Listed: distance to the site's neighbours and maximum atomic spin moment of 10 copper-doped crystals. All values were calculated with PBEsol in the unnamed code.

```
crystal    crystal structure                             defect  mean distance to neighbours (Å)  max. spin moment of an atom (μB)
MnNiF4                  Cmmm         Cu-doped, cell of 24 atoms                            2.089                               4.0
FePd3             Cu3Au type         Cu-doped, cell of 32 atoms                            2.672                               3.3
FeNi6Pt                Fm-3m         Cu-doped, cell of 32 atoms                            2.530                               3.0
Fe3Co4Ni5               Amm2         Cu-doped, cell of 24 atoms                            2.478                               2.7
FeNi                  P4/mmm         Cu-doped, cell of 32 atoms                            2.485                               2.7
LaAlO3                  R-3c         Cu-doped, cell of 70 atoms                            1.956                               1.0
MgGeO3                   R-3         Cu-doped, cell of 40 atoms                            2.114                               0.6
Mg3ZnO4                Pm-3m         Cu-doped, cell of 32 atoms                            2.133                               0.6
MgI2                       –  Cu-doped, sheet, cell of 36 atoms                            2.790                               0.3
HfO2                  Pca2_1         Cu-doped, cell of 24 atoms                            2.145                               0.3
```

The maximum atomic spin moment does not follow the distance to the site's neighbours in any clear way here. The distance to the site's neighbours of Cu-doped MgI2, 2.790 Å, is the largest distance to the site's neighbours in the table. At the other end stands Cu-doped LaAlO3 with 1.956 Å.